For this screening we calculated the mean nearest-neighbour distance, energy above the bulk, work function and layer spacing of 6 sheets that contain niobium using LDA as implemented in SIESTA, and the results are collected in the table.

| crystal | form | mean nearest-neighbour distance (Å) | energy above the bulk (J/m²) | work function (eV) | layer spacing (Å) |
|---|---|---|---|---|---|
| TaNbO4 | 2 layers | 2.015 | 0.32 | 7.18 | 4.7264 |
| Nb2CS2 | 3 layers | 2.317 | 0.32 | 5.72 | 8.4068 |
| TaNbPdS6 | 2 layers | 2.386 | 0.32 | 5.78 | 5.6269 |
| NbWS4 | 2 layers | 2.404 | 0.44 | 6.12 | 5.8181 |
| NbMoS4 | 2 layers | 2.406 | 0.36 | 6.31 | 5.8780 |
| NbS2 | 4 layers | 2.454 | 0.34 | 5.48 | 5.8988 |

At the top of the range, the work function of TaNbO4 is largest, at 7.18 eV. At the bottom sits NbS2, with 5.48 eV. Sorting the table by work function shows that the layer spacing mostly goes the other way, so a larger work function tends to go with a smaller layer spacing.

Not every crystal fits, though. NbMoS4 has a work function of 6.31 eV against 5.78 eV for TaNbPdS6, but its layer spacing, at 5.8780 Å, is larger than the 5.6269 Å of TaNbPdS6. The work function hardly separates Nb2CS2 from TaNbPdS6 (5.72 eV against 5.78 eV), while the layer spacing does, at 8.4068 Å and 5.6269 Å.